### Table of elastic constant C12, static permittivity, Young's modulus and elastic constant C44 for crystals of space group P6_3mc

I have now computed elastic constant C12, static permittivity, Young's modulus and elastic constant C44 for 8 crystals of space group P6_3mc with PBE, running VASP, and the results are collected in the following table.

```
crystal   C12 (GPa)  static relative permittivity  Young's modulus (GPa)  C44 (GPa)
K6ZnTe4       11.44                             8                  19.63        7.8
Mg3Te2Se      29.60                             8                  34.99       11.5
MgZnSe2       38.73                             9                  52.44       16.6
MgBeSe2       37.00                             8                  64.48       19.3
ZnS           52.06                             9                  85.11       28.5
ScGa2N3      101.49                            12                 178.10       50.6
GeSiC2        94.39                            11                 384.33      140.7
SiC          103.78                            11                 432.31      158.0
```

The Young's modulus ranges from 19.63 GPa for K6ZnTe4 to 432.31 GPa for SiC. I checked the ranking: every crystal holds the same place in the order of Young's modulus as in the order of elastic constant C44. Among the crystals that contain selenium, 3 in all, the Young's modulus averages 50.64 GPa, against 219.90 GPa for the others.